For 7 crystals of space group Imm2, mean nearest-neighbour distance and band gap as calculated with BLYP+D3(BJ) using SIESTA. Unlike the other columns, mean atomic mass follows directly from the formula.

```
crystal     mean nearest-neighbour distance (Å)  mean atomic mass (u)  band gap (eV)
Sr6SiGeO2                                 2.652                  65.8          0.215
Cd3TeSeS                                  2.641                  96.0          0.589
Sr6GeCO2                                  2.594                  64.2          0.736
Mg2Pb3SeS4                                2.761                  87.7          0.989
Zn3TeSeS                                  2.455                  72.5          1.142
NaNO2                                     1.581                  17.2          2.311
Mg3TeSeS                                  2.544                  51.9          2.366
```

Mg3TeSeS tops the table in band gap with 2.366 eV, and Sr6SiGeO2 comes last with 0.215 eV. Crystals with a larger mean nearest-neighbour distance mostly have a smaller band gap. Against the trend, Mg2Pb3SeS4 has a larger mean nearest-neighbour distance than Cd3TeSeS, 2.761 Å against 2.641 Å, while its band gap of 0.989 eV is larger than the 0.589 eV of Cd3TeSeS. Whether each of these crystals can be made is not shown by such calculations, and some are known only on paper.